The following table gives calculated values for the maximum atomic spin moment, distance to the site's neighbours and change in volume per atom of 15 point defects in crystals that contain oxygen. The calculations were carried out in the unnamed code with PBEsol.

```
crystal     crystal structure                                         defect  max. spin moment of an atom (μB)  mean distance to neighbours (Å)  change in volume (%)
Sr2LaRuO6                 R-3                     Ca-doped, cell of 40 atoms                             1.377                            2.281                -1.946
Na2Cu2TeO6               C2/m                      V-doped, cell of 44 atoms                             0.541                            1.906                -1.860
Ta2NiO6              P4_2/mnm                     Al-doped, cell of 36 atoms                             1.392                            1.957                -0.858
HfO2                 P4_2/nmc                                        6.25% W                             1.069                            2.021                -0.750
La3NbO7                  Pnma                     Eu-doped, cell of 44 atoms                             6.085                            2.368                -0.483
MgO2                     Pa-3                     Li-doped, cell of 48 atoms                             0.061                            2.108                -0.065
Ta2O5                    Cmmm  5% N, +0.8% biaxial strain in the (001) plane                             0.501                            1.944                 0.198
ZnCdSn2O6                  R3                     In-doped, cell of 40 atoms                             0.079                            2.180                 0.205
MgAl2O4                  Cmcm                     Fe-doped, cell of 42 atoms                             3.420                            2.161                 0.256
K2TaSbO6                Fm-3m                      N-doped, cell of 40 atoms                             0.490                            1.997                 0.622
GeO2                 P4_2/mnm                     Rh-doped, cell of 48 atoms                             0.497                            1.952                 0.696
Ba2MnFeO6              P4/mmm                                        4.17% F                             2.776                            2.085                 1.077
SrRuP2O8                 C2/m                     As-doped, cell of 36 atoms                             1.160                            1.708                 1.278
MgSiO3                   C2/c                     Sb-doped, cell of 60 atoms                             0.201                            1.987                 2.568
SnO2                   rutile                                         25% Na                             0.691                            2.238                 5.511
```

Among these crystals, the maximum atomic spin moment is largest for Eu-doped La3NbO7 and smallest for Li-doped MgO2, with values of 6.085 μB and 0.061 μB respectively. In this table, maximum atomic spin moment and distance to the site's neighbours show no clear relation to each other.